This table covers 13 crystals of space group Cm that contain tin. For each crystal it gives estimated Vickers hardness and formation energy. The values come from PET-OMat-S calculations run in UPET 0.3.1.

| crystal | estimated Vickers hardness (GPa) | formation energy (eV/atom) |
|---|---|---|
| Si4SnC5 | 23.08 | -0.008 |
| Si7Ge2SnC2 | 8.17 | 0.283 |
| Si8GeSnC2 | 7.74 | 0.314 |
| Si8Ge3Sn | 7.47 | 0.058 |
| SiGe8SnC2 | 7.09 | 0.341 |
| Si4Ge5Sn | 6.71 | 0.048 |
| Ge4SnC | 5.65 | 0.436 |
| Si3Ge3Sn2 | 5.44 | 0.116 |
| Si2Ge7Sn3 | 5.12 | 0.080 |
| Si7Sn5 | 5.04 | 0.161 |
| Si3GeSn4 | 4.89 | 0.122 |
| Si8GeSn3 | 4.22 | 0.213 |
| Si2GeSn5 | 4.18 | 0.111 |

In this table, the formation energy and the estimated Vickers hardness show no clear relation. Of all crystals in the table, Ge4SnC has the highest formation energy, with 0.436 eV/atom. Si4SnC5 has the lowest, with -0.008 eV/atom. The mean formation energy is 0.273 eV/atom for the 5 crystals that contain carbon and 0.114 eV/atom for all others.